### Calculated elastic constant C44, minimum optical phonon frequency, mean nearest-neighbour distance and formation energy for crystals of space group P4/mmm

The following table gathers the elastic constant C44, minimum optical phonon frequency, mean nearest-neighbour distance and formation energy of 11 crystals of space group P4/mmm. All values come from calculations with SevenNet-l3i5, carried out in SevenNet.

```
crystal    C44 (GPa)  min. optical phonon at Γ (cm⁻¹)  mean nearest-neighbour distance (Å)  formation energy (eV/atom)
Mg2HfTiO6      51.59                          −297.84                               2.1155                      −2.542
NbMoCN         36.02                          −131.38                               2.1820                      −0.363
CoNi6Pt       110.59                           107.00                               2.4890                      −0.015
KCuF2          13.36                          −204.85                               2.5048                      −1.691
LiCuCl2        21.51                           −30.65                               2.5247                      −1.047
CuRu3         142.89                           105.52                               2.6614                       0.171
Cu6SnSb        13.67                            60.52                               2.7307                       0.052
ZnAlW2        119.62                            80.82                               2.7379                       0.156
TlBiSeO        12.87                          −356.95                               2.7805                      −0.223
Ti2TaAl3       48.97                            72.87                               2.8420                      −0.365
Cs2AgPBr6       8.27                          −238.69                               2.8765                      −0.985
```

Of the crystals in the table, CuRu3 has the highest elastic constant C44, 142.89 GPa, and Cs2AgPBr6 the lowest, 8.27 GPa. On the whole, crystals with a higher minimum optical phonon frequency also tend to have a higher elastic constant C44, although the trend is not without exceptions. Looking closely, Cu6SnSb and Mg2HfTiO6 do not fit the pattern. The minimum optical phonon frequency is 60.52 cm⁻¹ for Cu6SnSb and −297.84 cm⁻¹ for Mg2HfTiO6, while the elastic constant C44 is 13.67 GPa for Cu6SnSb and 51.59 GPa for Mg2HfTiO6, so the elastic constant C44 of Cu6SnSb is lower. In the table of phonon frequencies, a negative entry should be read as an imaginary frequency, and an imaginary frequency tells us that the structure is not stable in this form.